Computed distance to the site's neighbours and change in volume per atom of point defects in crystals that contain nitrogen

We look at 8 point defects in crystals that contain nitrogen in this table. The distance to the site's neighbours and change in volume per atom were calculated with PET-MAD-S 1.6, using UPET.

```
crystal    crystal structure                                             defect  mean distance to neighbours (Å)  change in volume (%)
YIn3N4                 Pm-3m                          C-doped, cell of 32 atoms                            2.358                   0.7
CrWN2                   Pmm2  12.5% Nb, −1.6% biaxial strain in the (001) plane                            2.144                   0.0
Sc4InN5                 R-3m                                           6.67% Si                            2.477                   4.8
Ga6AsP2N3               P3m1                                           16.7% Mg                            2.472                   1.0
ZrWN2                    P-6                                           16.7% Hf                            2.097                  −0.2
TiMoN2                 P-6m2    25% C, +0.8% biaxial strain in the (0001) plane                            2.172                   0.6
YSc2N3                  P2/m                                           16.7% Ge                            2.725                  13.1
AlN                rock salt                         Mg-doped, cell of 32 atoms                            2.096                   0.3
```

In most cases a larger change in volume per atom goes with a larger distance to the site's neighbours. Compare Mg-doped AlN with CrWN2 with 12.5% Nb. The change in volume per atom is 0.3 % for Mg-doped AlN and 0.0 % for CrWN2 with 12.5% Nb. By the tendency, you would expect the opposite of what we find: the distance to the site's neighbours of Mg-doped AlN is smaller, 2.096 Å against 2.144 Å.